The table below holds the mean nearest-neighbour distance and energy above the bulk of 8 single layers that contain sulfur, obtained from PBE+D3(BJ) calculations performed in VASP 6.6.1.

\begin{tabular}{lrr}
\hline
crystal & mean nearest-neighbour distance (Å) & energy above the bulk (J/m²) \\
\hline
GaS & 2.346 & 0.297 \\
TiMo3Se2S6 & 2.421 & 0.595 \\
NbW2SeS5 & 2.428 & 0.601 \\
VSn2Se5S & 2.506 & 0.404 \\
HfPtTe2S2 & 2.531 & 0.526 \\
Pt3Te3Se2S & 2.586 & 0.856 \\
ZrHfTe2S2 & 2.650 & 0.437 \\
Sb4SeS5 & 2.690 & 0.362 \\
\hline
\end{tabular}

The mean nearest-neighbour distance spans from 2.346 Å for GaS to 2.690 Å for Sb4SeS5. The energy above the bulk varies without a discernible dependence on the mean nearest-neighbour distance.